Calculations with MACE-MPA-0+D3(BJ), performed in MACE, provide the distance to the site's neighbours and change in volume per atom of 17 nitrogen-doped crystals that contain oxygen, which are shown in the table.

```
crystal	crystal structure	defect	mean distance to neighbours (Å)	change in volume (%)
LiAlC2O6	R-3	N-doped, cell of 40 atoms	1.2800	1.25
LuScSi2O7	C2	N-doped, cell of 33 atoms	1.6657	0.73
AlInO3	R32	N-doped, cell of 40 atoms	1.9981	0.68
ZnIn4CdO8	F-43m	N-doped, cell of 28 atoms	2.1342	0.61
ZrO2	I4_1/amd	N-doped, cell of 30 atoms	2.0797	0.57
La2O3	P-3m1	N-doped, cell of 30 atoms	2.3511	0.49
GeSnO4	P2/c	N-doped, cell of 24 atoms	2.0019	0.47
BaSnO3	I4/mcm	N-doped, cell of 30 atoms	2.0676	0.42
HfTiO4	P2_1/m	N-doped, cell of 48 atoms	1.9126	0.38
Mg2ZnO3	P-3m1	N-doped, cell of 54 atoms	2.0742	0.29
SnO2	P4_2/mnm	N-doped, cell of 24 atoms	2.0464	0.19
SrBi2O6	P-31m	N-doped, cell of 27 atoms	2.1999	0.10
ZrTi3O8	Cm	N-doped, cell of 36 atoms	1.9296	0.04
HfTi3O8	C222	N-doped, cell of 36 atoms	1.9598	-0.02
MgZn4CdO6	P3m1	N-doped, cell of 36 atoms	1.9614	-0.07
Zn3Cd2O5	Cm	N-doped, cell of 30 atoms	2.0544	-0.37
HgO	Pnma	N-doped, cell of 32 atoms	2.0822	-0.92
```

The change in volume per atom does not follow the distance to the site's neighbours in any evident way here. Among the crystals in the table, N-doped La2O3 has the largest distance to the site's neighbours, at 2.3511 Å, and N-doped LiAlC2O6 the smallest, at 1.2800 Å.